Calculations with GPAW 26.7.0 at the r2SCAN level furnish the density of states near the Fermi level and Fermi velocity of the 6 crystals that contain platinum collected in the following table. The geometries used here are those obtained from an earlier relaxation with PBEsol. The column giving the mean atomic mass is derived from the formula, not from the calculations.

| crystal | DOS within 0.2 eV of the Fermi level (states/eV per atom) | mean Fermi velocity (×10⁵ m/s) | mean atomic mass (u) |
|---|---|---|---|
| Ni3Pt (Cu3Au type) | 1.2 | 3.1 | 92.8 |
| AlPt3 (Cu3Au type) | 0.7 | 4.1 | 153.1 |
| GaPt3 (Cu3Au type) | 0.6 | 3.7 | 163.7 |
| FePt (P4/mmm) | 0.6 | 5.9 | 125.5 |
| Fe2CoPt (I4/mmm) | 0.9 | 3.7 | 91.4 |
| MnFePt (P3m1) | 0.6 | 4.7 | 102.0 |

The density of states near the Fermi level and the Fermi velocity broadly move in opposite directions: where the one is higher, the other is usually lower. Compare AlPt3 with GaPt3: the density of states near the Fermi level is higher for AlPt3 (0.7 states/eV per atom, against 0.6 states/eV per atom), whereas the Fermi velocity is higher (4.1 ×10⁵ m/s, against 3.7 ×10⁵ m/s).